Calculated formation energy, volume per atom and density of crystals of space group Amm2 that contain ruthenium

The following table holds calculated values. It gives the formation energy, volume per atom and density for 7 crystals of space group Amm2 that contain ruthenium. The calculations used PBE in CP2K. Mean atomic mass comes directly from the formula. The calculations do not produce it.

| crystal | formation energy (eV/atom) | volume per atom (Å³) | density (g/cm³) | mean atomic mass (u) |
|---|---|---|---|---|
| TiNbAl3PtRu4 | -0.681 | 14.6 | 9.3 | 82.11 |
| TiNbAl3IrRu4 | -0.676 | 14.5 | 9.4 | 81.82 |
| Ni2Pd2PtRuSi3 | -0.555 | 13.4 | 9.8 | 78.96 |
| Ni2PdPtRu2Si3 | -0.507 | 13.2 | 9.9 | 78.36 |
| RuWO5 | -1.627 | 13.1 | 6.6 | 52.13 |
| BaSrRu2O6 | -1.687 | 13.1 | 6.7 | 52.31 |
| Ni2PtRu3Si3 | -0.476 | 12.9 | 10.0 | 77.77 |

As a rule, a higher density goes with a higher formation energy in this table. BaSrRu2O6 and RuWO5 go against this tendency. The density of BaSrRu2O6 is higher, at 6.7 g/cm³ against 6.6 g/cm³. Yet its formation energy is lower, at -1.687 eV/atom against -1.627 eV/atom.

One should expect PBE to give slightly large volumes. The densities then come out slightly low.